**Crystals of space group Amm2 that contain nitrogen: formation energy and density from calculations**

The table below lists 11 crystals of space group Amm2 that contain nitrogen with their formation energy and density. All of these values come from PBE calculations run in VASP 6.6.1.

```
crystal     formation energy (eV/atom)  density (g/cm³)
Al2B2PN3                         -0.43              3.1
Al2B2AsN3                        -0.31              3.2
Al2B2SbN3                        -0.20              3.4
Sr4Bi2PN                         -0.69              5.4
Ga2In2SbN3                        0.27              5.8
HfTi3CN                          -0.98              7.1
Nb3CN2                           -0.88              7.5
TaNb4C4N                         -0.41              8.9
TaNb4N5                          -1.17              9.5
Hf3Nb5C2N6                       -1.20             10.2
Ta2Nb3N5                         -1.17             10.8
```

Roughly speaking, the crystals with the higher density are the ones with the lower formation energy, though there are exceptions. Ga2In2SbN3 and Al2B2PN3 go against the trend. Ga2In2SbN3 has the higher density of the two (5.8 g/cm³ versus 3.1 g/cm³), but its formation energy of 0.27 eV/atom is higher than the -0.43 eV/atom we get for Al2B2PN3. Look also at TaNb4C4N and Sr4Bi2PN. Here TaNb4C4N has the higher density, 8.9 g/cm³ against 5.4 g/cm³, while its formation energy, at -0.41 eV/atom, is higher than that of Sr4Bi2PN, which is -0.69 eV/atom.